**Results for point defects in crystals that contain sodium: gap between filled and empty levels and maximum atomic spin moment**

This step of the workflow collects the gap between filled and empty levels and maximum atomic spin moment of 13 point defects in crystals that contain sodium, each calculated with r2SCAN using GPAW.

| crystal | crystal structure | defect | gap between filled and empty levels (eV) | max. spin moment of an atom (μB) |
|---|---|---|---|---|
| NaH | rock salt | H vacancy, cell of 53 atoms | 1.26 | 0.019 |
| Na3Sb | P6_3/mmc | Ge-doped, cell of 24 atoms | 0.00 | 0.126 |
| NaLiSiH6 | F-43m | H vacancy, cell of 35 atoms | 0.37 | 0.129 |
| RbNa2BO3 | Pmmn | Ge-doped, cell of 28 atoms | 1.29 | 0.141 |
| Na3SbO4 | P-43n | Ge-doped, cell of 32 atoms | 0.00 | 0.143 |
| Na4AgCl5 | Immm | Se-doped, cell of 30 atoms | 0.41 | 0.177 |
| KNaLi2Se2 | P4mm | 25% P, +1% biaxial strain in the (001) plane | 0.00 | 0.268 |
| Na3BiO4 | P2/c | Sn-doped, cell of 32 atoms | 0.45 | 0.296 |
| KNaCl2 | P4/mmm | Te-doped, cell of 32 atoms | 0.85 | 0.375 |
| Na2SiO3 | Cmc2_1 | Si vacancy, cell of 35 atoms | 1.07 | 0.675 |
| NaCrO2 | R-3m | Na vacancy, cell of 27 atoms | 0.00 | 2.713 |
| NaBeAs | P6_3/mmc | Fe-doped, cell of 24 atoms | 0.48 | 3.116 |
| Na4FeO4 | P-1 | 12.5% Mg | 0.43 | 3.875 |

For these crystals, the maximum atomic spin moment does not follow the gap between filled and empty levels in any clear way.